**Calculated maximum shift of a host atom and defect formation energy for point defects in crystals that contain gallium**

This table collects 13 point defects in crystals that contain gallium. Their maximum shift of a host atom and defect formation energy were calculated with UPET at the PET-OMat-S level.

<table>
<tr><th>crystal</th><th>crystal structure</th><th>defect</th><th>max. shift of a host atom (Å)</th><th>defect formation energy (eV)</th></tr>
<tr><td>GaAlP2</td><td>P-4m2</td><td>P-on-Al antisite (site 1 of 2), cell of 24 atoms</td><td>0.03</td><td>2.950</td></tr>
<tr><td>AlGa5As6</td><td>P3m1</td><td>Al-on-As antisite (site 2 of 6), cell of 36 atoms</td><td>0.04</td><td>2.218</td></tr>
<tr><td>Cr2GaC</td><td>P6_3/mmc</td><td>C vacancy, cell of 31 atoms</td><td>0.09</td><td>1.090</td></tr>
<tr><td>GaN</td><td>wurtzite</td><td>Li interstitial, +4.5% biaxial strain in the (0001) plane, cell of 37 atoms</td><td>0.11</td><td>0.506</td></tr>
<tr><td>AlGa2Sb3</td><td>P3m1</td><td>Al-on-Sb antisite (next to 4 Ga), cell of 24 atoms</td><td>0.14</td><td>1.324</td></tr>
<tr><td>GaIn3As3P</td><td>Pmm2</td><td>Ga-on-In antisite (next to 3 As and 1 P), cell of 32 atoms</td><td>0.14</td><td>-0.174</td></tr>
<tr><td>GaInP2</td><td>P3m1</td><td>Ga-on-In antisite (site 3 of 3), cell of 36 atoms</td><td>0.15</td><td>-0.474</td></tr>
<tr><td>GaInSbAs</td><td>Pmm2</td><td>Sb-on-As antisite, cell of 32 atoms</td><td>0.15</td><td>0.255</td></tr>
<tr><td>Ga4In2AsP5</td><td>Pm</td><td>Ga-on-In antisite (next to 2 As and 2 P), cell of 24 atoms</td><td>0.15</td><td>-0.440</td></tr>
<tr><td>Al2Ga2AsN3</td><td>P3m1</td><td>Ga vacancy (next to 1 N), cell of 31 atoms</td><td>0.39</td><td>-1.918</td></tr>
<tr><td>GaP</td><td>R-3m</td><td>P vacancy, cell of 27 atoms</td><td>0.43</td><td>1.777</td></tr>
<tr><td>AlGaIn2N4</td><td>Pm</td><td>N interstitial, cell of 33 atoms</td><td>0.61</td><td>2.991</td></tr>
<tr><td>Sr2AlGa3Au4</td><td>P-4m2</td><td>Ga interstitial, cell of 31 atoms</td><td>2.35</td><td>1.128</td></tr>
</table>

The defect formation energy does not follow the maximum shift of a host atom in any obvious pattern within this set. Averaged over the 5 crystals that contain arsenic, the defect formation energy is -0.012 eV. For the remaining crystals it is 1.411 eV. Of all entries, the Ga vacancy in Al2Ga2AsN3 has the lowest defect formation energy and the N interstitial in AlGaIn2N4 the highest, at -1.918 eV and 2.991 eV respectively.

For the defect energies, the defects are neutral and atoms are taken from or returned to the pure elements.